### Calculated distance to the site's neighbours and density of states near the Fermi level of point defects in crystals that contain arsenic

The 9 point defects in crystals that contain arsenic in the table are listed with their distance to the site's neighbours and density of states near the Fermi level. These were obtained from calculations with PBEsol in VASP 6.6.1.

| crystal | crystal structure | defect | mean distance to neighbours (Å) | DOS within 0.4 eV of the Fermi level (states/eV per atom) |
|---|---|---|---|---|
| AlInSbAs | R3m | Ga-doped, cell of 28 atoms | 2.60 | 0.1 |
| In2AsN | R3m | 12.5% Sn | 2.27 | 0.2 |
| NbSiAs | P4/nmm | V-doped, cell of 24 atoms | 2.63 | 0.3 |
| TaNb3As2P2 | C2 | 12.5% Se | 2.59 | 0.3 |
| BaCu2AsP | I4mm | Si-doped, cell of 25 atoms | 2.39 | 0.4 |
| PtAs | NiAs type | 12.5% Ge | 2.57 | 0.5 |
| BaPd2As2 | P4/mmm | 12.5% Sb | 2.73 | 0.5 |
| LiMnAs | P4/nmm | 25% Sn | 2.66 | 0.6 |
| KFe2As2 | I4/mmm | Co-doped, cell of 25 atoms | 2.29 | 0.8 |

Between the density of states near the Fermi level and the distance to the site's neighbours there is no clear relation in this data. The highest density of states near the Fermi level belongs to Co-doped KFe2As2 (0.8 states/eV per atom), the lowest density of states near the Fermi level to Ga-doped AlInSbAs (0.1 states/eV per atom).